### Electron affinity, ionisation energy and band gap for a set of films with (11-20) faces

I run PW91 calculations in SIESTA 5.4.2 for 12 films with (11-20) faces, and the table shows the resulting electron affinity, ionisation energy and band gap.

<table>
<tr><th>crystal</th><th>crystal structure</th><th>film</th><th>electron affinity (eV)</th><th>ionisation energy (eV)</th><th>band gap (eV)</th></tr>
<tr><td>SiPbC2(11-20)</td><td>P3m1</td><td>5.1 Å</td><td>4.169</td><td>4.5</td><td>0.32</td></tr>
<tr><td>Si(11-20)</td><td>P6_3/mmc</td><td>9.5 Å, H-capped</td><td>3.474</td><td>4.9</td><td>1.42</td></tr>
<tr><td>In2PN(11-20)</td><td>P3m1</td><td>9.7 Å</td><td>4.694</td><td>5.1</td><td>0.36</td></tr>
<tr><td>Cd2SeS(11-20)</td><td>R-3m</td><td>8.0 Å</td><td>4.811</td><td>5.1</td><td>0.29</td></tr>
<tr><td>Al2PN(11-20)</td><td>R3m</td><td>5.2 Å</td><td>4.278</td><td>5.1</td><td>0.84</td></tr>
<tr><td>ZnCdTe2(11-20)</td><td>R3m</td><td>6.8 Å</td><td>3.646</td><td>5.3</td><td>1.67</td></tr>
<tr><td>Mg2Zn2TeSe3(11-20)</td><td>–</td><td>8 Å, Te at the surface</td><td>3.533</td><td>5.7</td><td>2.20</td></tr>
<tr><td>MgZnO2(11-20)</td><td>P3m1</td><td>9.9 Å</td><td>3.632</td><td>5.8</td><td>2.12</td></tr>
<tr><td>MgTe(11-20)</td><td>wurtzite</td><td>20.5 Å</td><td>3.304</td><td>5.9</td><td>2.55</td></tr>
<tr><td>Mg2TeS(11-20)</td><td>–</td><td>9 Å, S at the surface</td><td>3.222</td><td>6.0</td><td>2.75</td></tr>
<tr><td>MgZnSe2(11-20)</td><td>–</td><td>8 Å, Se at the surface</td><td>3.664</td><td>6.0</td><td>2.32</td></tr>
<tr><td>Mg2TeSe(11-20)</td><td>–</td><td>9 Å, Se at the surface</td><td>3.320</td><td>6.0</td><td>2.71</td></tr>
</table>

The band gap and the ionisation energy mostly go together. A larger band gap usually comes with a higher ionisation energy. Against this tendency, Si(11-20) has a larger band gap than In2PN(11-20) (1.42 eV against 0.36 eV) and yet a lower ionisation energy (4.9 eV against 5.1 eV). Cd2SeS(11-20) has the smallest band gap, 0.29 eV, and Mg2TeS(11-20) the largest, 2.75 eV. Averaged over the crystals that contain magnesium, 6 in all, the band gap is 2.44 eV. For the rest it is 0.82 eV.